The table below lists the work function and density of states near the Fermi level of 15 films that contain titanium, all calculated with LDA in GPAW.

```
crystal            crystal structure                     film  work function (eV)  DOS within 0.2 eV of the Fermi level (states/eV per atom)
Ti2InAg(110)                    P4mm                    4.6 Å                4.57                                                      1.468
Ti4Nb(10-10)                       –  13 Å, Nb at the surface                4.32                                                      1.415
TiS(11-20)                   WC type                    6.4 Å                3.95                                                      0.977
TiNbGa2(110)                    Pmmm                    9.1 Å                4.94                                                      0.839
TiSi(001)                       Pnma                    9.9 Å                4.31                                                      0.829
TiB(001)                        Pnma                    6.7 Å                3.89                                                      0.804
TiMoSi2(010)                  P2_1/m                    5.9 Å                4.61                                                      0.792
TiSi2(010)                      Fddd                    4.1 Å                4.65                                                      0.755
HfTiSi2(010)                  P2_1/m                    3.7 Å                4.39                                                      0.745
TiWCN(11-20)                    P3m1                    4.3 Å                4.31                                                      0.652
TiIrO4(100)                        –   10 Å, O at the surface                6.17                                                      0.614
Ti3Ir3Se2O10(100)                  –  10 Å, Se at the surface                6.03                                                      0.611
Ti2N(001)                   I4_1/amd                   10.9 Å                3.79                                                      0.606
Ti2Si2GeC(010)                     –    8 Å, C at the surface                4.28                                                      0.525
TiWO4(100)                     I-4m2                    5.8 Å                4.42                                                      0.378
```

The work function ranges from 3.79 eV for Ti2N(001) up to 6.17 eV for TiIrO4(100). In this table I can't see any clear relation between work function and density of states near the Fermi level. The 3 crystals that contain oxygen have a mean work function of 5.54 eV, and the rest have a mean of 4.33 eV. Although Ti4Nb(10-10) and HfTiSi2(010) nearly match in work function (4.32 eV, 4.39 eV), their density of states near the Fermi level values of 1.415 states/eV per atom and 0.745 states/eV per atom are clearly apart.